Below are calculated values for 11 crystals of space group P6/mmm. The table gives the shear modulus and formation energy, computed with MACE-MPA-0 in MACE 0.3.16.

```
crystal    shear modulus (GPa)  formation energy (eV/atom)
CoAgRu2                   47.7                        1.15
Ge2Sn                      7.4                        0.24
CaZn10Cd                  18.2                       -0.07
MnIrGe2                   68.2                       -0.07
GaIr3Ge2                  72.3                       -0.20
GaCo3Ge2                  84.8                       -0.27
GaRh3Ge2                  68.2                       -0.45
EuYAl6Ru4                 51.0                       -0.52
YAlCo3Si                  74.5                       -0.56
CeYIr6B4                 118.9                       -0.68
YSc3B8                   165.8                       -0.76
```

In general, a higher formation energy goes with a lower shear modulus. Compare GaIr3Ge2 with EuYAl6Ru4. The formation energy is -0.20 eV/atom for GaIr3Ge2 and -0.52 eV/atom for EuYAl6Ru4. The shear modulus is 72.3 GPa for GaIr3Ge2 and 51.0 GPa for EuYAl6Ru4, so it is higher for the crystal with the higher formation energy. Of the crystals in the table, 4 contain yttrium. They average 102.6 GPa in shear modulus. The remaining crystals average 52.4 GPa.

The calculations give no answer on whether all these crystals can be made. Some of them are only hypothetical.